For 6 crystals that contain oxygen, the effective electron mass and band gap were calculated in VASP 6.6.1 at the HSE06 level and are listed in the table. The crystal structures were relaxed beforehand with r2SCAN+rVV10. Unlike the other columns, the mean atomic mass needs no calculation and follows from the formula.

```json
[
  {"crystal": "SrPb3O4 (I4mm)", "electron mass (mₑ)": 0.41, "band gap (eV)": 2.72, "mean atomic mass (u)": 96.7},
  {"crystal": "SnPb5O8 (P-1)", "electron mass (mₑ)": 0.81, "band gap (eV)": 3.48, "mean atomic mass (u)": 91.6},
  {"crystal": "SnPb3O6 (R3)", "electron mass (mₑ)": 0.78, "band gap (eV)": 2.84, "mean atomic mass (u)": 83.6},
  {"crystal": "Sr3PbO4 (I4mm)", "electron mass (mₑ)": 0.65, "band gap (eV)": 3.10, "mean atomic mass (u)": 66.8},
  {"crystal": "Ge3SnO6 (R3)", "electron mass (mₑ)": 1.29, "band gap (eV)": 3.89, "mean atomic mass (u)": 43.3},
  {"crystal": "CO2 (Cmce)", "electron mass (mₑ)": 0.71, "band gap (eV)": 8.44, "mean atomic mass (u)": 14.7}
]
```

At the two ends of the band gap range are CO2, with 8.44 eV, and SrPb3O4, with 2.72 eV. The mean atomic mass and the band gap tend to move in opposite directions: where the mean atomic mass is higher, the band gap is usually smaller. SnPb5O8 goes against this tendency. Its mean atomic mass is higher than that of SnPb3O6 (91.6 u against 83.6 u), yet its band gap is larger (3.48 eV against 2.84 eV).